Table: effective hole mass, effective electron mass, formation energy and band gap for crystals that contain chlorine

All values below come from PBE calculations in GPAW 26.7.0 and give the effective hole mass, effective electron mass, formation energy and band gap of 12 crystals that contain chlorine.

| crystal | hole mass (mₑ) | electron mass (mₑ) | formation energy (eV/atom) | band gap (eV) |
|---|---|---|---|---|
| Cs3ICl2 (P-6m2) | 2.2 | 0.416 | −1.8640 | 3.696 |
| Rb2BrCl (P4mm) | 1.5 | 0.353 | −1.8592 | 4.049 |
| K2BrCl (P4mm) | 1.3 | 0.372 | −1.8434 | 4.032 |
| Cs2SnPbI5Cl (Pmmm) | 0.1 | 0.153 | −1.1480 | 0.989 |
| Rb2Au2I3Cl3 (Fmm2) | 0.2 | 0.186 | −0.9265 | 0.553 |
| Tl3ICl2 (P-6m2) | 0.4 | 0.274 | −0.9221 | 2.050 |
| K2Au2I3Cl3 (Fmm2) | 0.2 | 0.196 | −0.8916 | 0.529 |
| Li2HCl (P4/mbm) | 0.7 | 0.471 | −0.8787 | 2.838 |
| ZnTl2I3Cl (P2_1) | 1.0 | 0.618 | −0.8587 | 3.084 |
| LiCrAsCl (P3m1) | 1.8 | 1.024 | −0.6922 | 0.795 |
| Ag5AuCl6 (R3) | 1.0 | 0.289 | −0.3790 | 1.024 |
| GaHgS2Cl (P2/m) | 0.7 | 0.245 | −0.3584 | 0.575 |

As a rule, where the effective electron mass is larger, the effective hole mass is larger too. Not every pair follows the rule. The effective electron mass of Li2HCl is larger than that of Rb2BrCl, 0.471 mₑ against 0.353 mₑ, yet its effective hole mass, 0.7 mₑ, is smaller than that of Rb2BrCl, 1.5 mₑ. The mean effective hole mass is 0.5 mₑ for the 3 crystals that contain gold and 1.1 mₑ for all others. PBE usually underestimates band gaps compared with measurement. Some of these crystals exist only on paper. Whether each can be made lies outside what these calculations show.